**Calculated band gap and mean nearest-neighbour distance for crystals of space group Amm2 that contain tin**

The table covers 10 crystals of space group Amm2 that contain tin. Its columns give the band gap and mean nearest-neighbour distance, computed with PBEsol in the unnamed code. The mean atomic mass is not a calculated result. It follows directly from the formula.

```
crystal      mean atomic mass (u)  band gap (eV)  mean nearest-neighbour distance (Å)
Al4SiSnO10                  25.92           3.72                               1.8306
Ga4SiSnO10                  36.60           2.31                               1.8705
SrCaSn2O6                   46.11           1.42                               2.1198
In4SiSnO10                  47.88           1.28                               1.9709
BaSn2PbO6                   67.79           1.07                               2.1604
Ni2CuAg3Sn2                 92.75           0.00                               2.7033
GaCuAg5Sn                   98.92           0.00                               2.8157
Cu2AuSn                    110.69           0.00                               2.6663
GaCu2Ag4Sn                  93.38           0.00                               2.7498
La2AuPt3Sn4                153.49           0.00                               2.7974
```

Going down a group gives a clean trend here: Al4SiSnO10 3.72 eV, Ga4SiSnO10 2.31 eV, In4SiSnO10 1.28 eV. The band gap decreases each time. Here band gap and mean atomic mass mostly move in opposite directions. A larger band gap usually comes with a lower mean atomic mass. For the 3 crystals that contain silicon, the band gap averages 2.44 eV. For all the others it averages 0.36 eV.